**Calculated effective electron mass, volume per atom and effective hole mass for crystals of space group P6_3mc**

The effective electron mass, volume per atom and effective hole mass of 14 crystals of space group P6_3mc were calculated with LDA, using GPAW, and are collected in the table.

```
crystal,electron mass (mₑ),volume per atom (Å³),hole mass (mₑ)
ZnHgS2,0.063,21.39,0.2
GaInSe2,0.071,25.63,0.1
GaInSeS,0.113,24.23,0.2
ZnS,0.170,18.45,0.4
BiTeF,0.252,25.36,0.4
K5AuAsP,0.261,30.60,1.9
KSnP,0.311,27.54,0.4
TaAlC2,0.426,12.58,0.7
GaS,0.445,20.78,0.4
ZrSiC2,0.452,12.80,0.7
AuCSN,0.471,20.01,0.5
Al2SeS,0.471,22.40,0.5
MoSeS,0.511,18.06,0.8
SiC,0.513,10.18,0.6
```

The smallest effective electron mass in the table is that of ZnHgS2 (0.063 mₑ), and the largest effective electron mass is that of SiC (0.513 mₑ). In most cases, the effective electron mass is larger where the effective hole mass is larger. The tendency does not hold for K5AuAsP relative to AuCSN: with 1.9 mₑ against 0.5 mₑ, K5AuAsP has the larger effective hole mass, but its effective electron mass of 0.261 mₑ is smaller than that of AuCSN, 0.471 mₑ. Likewise, TaAlC2 has a larger effective hole mass than Al2SeS (0.7 mₑ and 0.5 mₑ, respectively), while the effective electron mass of TaAlC2 (0.426 mₑ) is smaller than that of Al2SeS (0.471 mₑ). For the 4 crystals that contain carbon, the effective electron mass averages 0.466 mₑ. The other crystals average 0.267 mₑ.